**The volume per atom and band gap of crystals of space group Pnma that contain oxygen**

The table covers 10 crystals of space group Pnma that contain oxygen. Its columns give the volume per atom and band gap, as calculated with PBE in VASP 6.6.1.

| crystal | volume per atom (Å³) | band gap (eV) |
|---|---|---|
| SrNbO3 | 13.33 | 0.000 |
| Na2O | 13.71 | 1.769 |
| MgSnO3 | 11.39 | 1.980 |
| In2SiO5 | 13.89 | 2.013 |
| CdAl2O4 | 10.88 | 2.372 |
| PbZrO3 | 14.42 | 2.705 |
| TaAsO5 | 16.31 | 3.073 |
| Ga2SiO5 | 11.75 | 3.139 |
| LaYO3 | 15.47 | 4.418 |
| Al2SiO5 | 10.71 | 4.956 |

The volume per atom ranges from 10.71 Å³ for Al2SiO5 to 16.31 Å³ for TaAsO5. Knowing the volume per atom of a crystal in this table says little about its band gap. The volumes from PBE tend to be slightly larger than measured ones, and the densities slightly lower.